# Crystals that contain nickel: computed transverse speed of sound and longitudinal speed of sound

The calculations covered 11 crystals that contain nickel. They were done in LAMMPS with EAM. The table records the transverse speed of sound and longitudinal speed of sound for each.

```
crystal	structure	transverse speed of sound (km/s)	longitudinal speed of sound (km/s)
FeNi2Au	R-3m	1.7	3.89
Fe2Ni3Pt3	Pmm2	1.8	4.14
Co2Ni2PdPt3	Amm2	2.0	4.45
NiPdPt	P3m1	2.0	4.48
NiPd	Pmmn	2.0	4.55
Co2Ni3Pd2Pt	Pmm2	2.2	4.71
Ni3Pd	R-3m	2.5	4.89
FeNi6Pt	Cmcm	2.5	5.05
Co3NiCu2	Cm	2.7	5.20
CoNi4Cu	Cm	2.8	5.34
Fe4Ni	R-3m	2.9	5.62
```

The highest transverse speed of sound belonged to Fe4Ni. It came to 2.9 km/s. The lowest belonged to FeNi2Au, at 1.7 km/s. We saw a tendency in the table. Where the transverse speed of sound was higher, the longitudinal speed of sound was mostly higher too.